Calculations with PW91 in SIESTA supply the mean nearest-neighbour distance and density of the 9 crystals of space group P-62m gathered in the following table.

```
crystal,mean nearest-neighbour distance (Å),density (g/cm³)
LiS,2.40,1.859
NbN,2.09,7.641
Ni6Si2C,2.21,7.513
BaNaP,3.14,3.651
Ni2P,2.27,7.274
TaN,2.09,14.027
KS,2.69,1.909
GaNi6Si2,2.38,7.720
Ti2P,2.53,4.706
```

A higher density is, for the most part, accompanied by a smaller mean nearest-neighbour distance. An exception appears with BaNaP and LiS. Although BaNaP has the higher density (3.651 g/cm³ against 1.859 g/cm³), its mean nearest-neighbour distance of 3.14 Å is larger than the 2.40 Å of LiS.